The table below lists the maximum atomic spin moment, Fermi velocity and density of states near the Fermi level of 10 elemental crystals. All values were calculated with LDA in FLEUR. Before these calculations, the structures had been relaxed with another method, PBEsol.

```
crystal   max. spin moment of an atom (μB)  mean Fermi velocity (×10⁵ m/s)  DOS within 0.2 eV of the Fermi level (states/eV per atom)
Gd (bcc)                             7.159                            2.38                                                      2.701
Gd (hcp)                             7.070                            1.90                                                      2.561
Tb (hcp)                             5.836                            0.64                                                      8.217
Sm (hcp)                             5.809                            0.46                                                     11.728
Nd (bcc)                             3.532                            0.91                                                      7.840
Nd (hcp)                             3.520                            0.60                                                      9.116
Nd (fcc)                             3.379                            0.88                                                      8.896
Fe (bcc)                             2.053                            4.11                                                      1.016
Co (bcc)                             1.713                            2.90                                                      1.595
Pr (hcp)                             1.695                            1.09                                                      6.184
```

Of the crystals listed, Gd (bcc) has the largest maximum atomic spin moment, at 7.159 μB, and Pr has the smallest maximum atomic spin moment, at 1.695 μB. No clear connection between the maximum atomic spin moment and the Fermi velocity can be seen in these data. A similar maximum atomic spin moment does not guarantee a similar Fermi velocity. For Co and Pr the maximum atomic spin moment is 1.713 μB and 1.695 μB, while the Fermi velocity is 2.90 ×10⁵ m/s and 1.09 ×10⁵ m/s.